PET-OMat-S calculations with UPET 0.3.1 were performed for 18 crystals that contain silicon, and the resulting Debye temperature, bulk modulus, shear modulus and mean nearest-neighbour distance are given in the table.

| crystal | structure | elastic Debye temperature (K) | bulk modulus (GPa) | shear modulus (GPa) | mean nearest-neighbour distance (Å) |
|---|---|---|---|---|---|
| SiC | wurtzite | 1146 | 208.8 | 186 | 1.8930 |
| Si3Ge3N8 | C2 | 790 | 215.6 | 127 | 1.7729 |
| FeSi2 | P4/mmm | 677 | 173.3 | 112 | 2.3531 |
| HfMn3Fe3Si6 | P2 | 567 | 170.3 | 110 | 2.4206 |
| Si8GeC | R3m | 566 | 90.0 | 57 | 2.2294 |
| TiCo2Si2 | I4/mmm | 513 | 174.1 | 75 | 2.3398 |
| TiVSi2 | Pmmm | 503 | 146.6 | 61 | 2.5516 |
| Zr3V2MoSi3 | Amm2 | 470 | 155.2 | 81 | 2.6175 |
| MgSiP2 | I-42d | 462 | 69.8 | 33 | 2.3370 |
| Ti2V2SiGe3 | Fmm2 | 418 | 133.6 | 59 | 2.6276 |
| HfSi2GeSn2N8 | Pm | 416 | 157.2 | 50 | 1.8475 |
| Ni4Pt3RuSi8 | Pm | 366 | 170.8 | 59 | 2.3446 |
| Si2GeSn | P-4m2 | 354 | 61.8 | 40 | 2.4983 |
| Ta3NbSi4 | Pmmm | 332 | 165.9 | 61 | 2.5773 |
| Pt3IrSi2Ge2 | Pm | 301 | 168.0 | 66 | 2.4622 |
| NiPdRuSi6 | Imm2 | 282 | 145.1 | 23 | 2.3857 |
| IrRuSiGe | P2_1 | 271 | 145.7 | 44 | 2.4023 |
| Au2SiS3 | Cc | 168 | 15.8 | 12 | 2.2168 |

As a general tendency, crystals whose Debye temperature is higher also have a higher shear modulus. This tendency is not followed by MgSiP2 and Pt3IrSi2Ge2. Although the Debye temperature of MgSiP2 is higher (462 K against 301 K), its shear modulus of 33 GPa is lower than the 66 GPa of Pt3IrSi2Ge2. Si8GeC and Ta3NbSi4 do not follow the tendency either. With 566 K against 332 K, the Debye temperature of Si8GeC is higher, but its shear modulus is lower (57 GPa against 61 GPa). The Debye temperatures range from 168 K for Au2SiS3 to 1146 K for SiC.